## Electron affinity, minimum direct gap and ionisation energy for a set of films with (0001) faces

Table contents: electron affinity, minimum direct gap and ionisation energy of 7 films with (0001) faces, from HSE06@PBE calculations performed with GPAW. Input structures were relaxed with PBEsol in a separate step.

```
crystal         crystal structure                   film  electron affinity (eV)  minimum direct gap (eV)  ionisation energy (eV)
SiO2(0001)                      –  7 Å, O at the surface                     4.4                     5.56                     9.9
Ga2O3(0001)                  R-3c                 13.4 Å                     3.7                     4.56                     8.2
C(0001)                  P6_3/mmc        6.2 Å, H-capped                     0.8                     3.37                     4.1
Sn3N4(0001)                P6_3/m                  3.4 Å                     4.7                     2.42                     6.9
CaMg2Sb2(0001)              P-3m1                 22.4 Å                     2.4                     2.35                     4.2
SiGe(0001)                   R-3m       12.8 Å, H-capped                     3.3                     1.79                     4.9
CaMg2Bi2(0001)              P-3m1                 22.8 Å                     2.8                     1.24                     4.0
```

Among the listed crystals, electron affinity is largest for Sn3N4(0001) (4.7 eV) and smallest for C(0001) (0.8 eV). The data show a general trend of electron affinity rising with ionisation energy. SiO2(0001) deviates from this trend: its ionisation energy (9.9 eV) exceeds that of Sn3N4(0001) (6.9 eV), yet its electron affinity (4.4 eV) is smaller than that of Sn3N4(0001) (4.7 eV).